Calculated ionisation energy and electron affinity of films that contain silicon

All entries in the table come from PBEsol calculations in the unnamed code and give the ionisation energy and electron affinity of 13 films that contain silicon.

| crystal | crystal structure | film | ionisation energy (eV) | electron affinity (eV) |
|---|---|---|---|---|
| Mg2SiSnN4(100) | I-4 | 9.4 Å | 5.2 | 5.1 |
| SiGeSnN4(100) | P2_1/m | 14.2 Å | 5.0 | 4.9 |
| SiGe2Pb(11-20) | P3m1 | 10.4 Å | 4.6 | 4.4 |
| SiGe2C(11-20) | P3m1 | 3.5 Å | 4.8 | 4.4 |
| SiGe6C(11-20) | P3m1 | 3.8 Å | 4.7 | 4.2 |
| Ti2Pt2SiGe(11-20) | R3m | 10.4 Å | 4.3 | 4.2 |
| TiPdSi(110) | half-Heusler | 10.3 Å | 4.2 | 4.1 |
| Si3SnH(100) | – | 13 Å, H-capped, H at the surface | 4.6 | 3.8 |
| SiSn(10-10) | wurtzite | 11.0 Å, H-capped | 4.4 | 3.7 |
| Zn2SiO4(010) | Pbam | 9.4 Å | 5.7 | 3.6 |
| SiGe(110) | C2/c | 9.9 Å, H-capped | 4.7 | 3.5 |
| ZrSiC2(10-10) | P6_3mc | 8.6 Å | 3.2 | 2.9 |
| HfSiO4(100) | Pmn2_1 | 7.5 Å | 6.2 | 2.8 |

Compared across the table, electron affinity and ionisation energy follow no evident pattern. Of all entries, Mg2SiSnN4(100) has the largest electron affinity, at 5.1 eV, and HfSiO4(100) the smallest electron affinity, at 2.8 eV.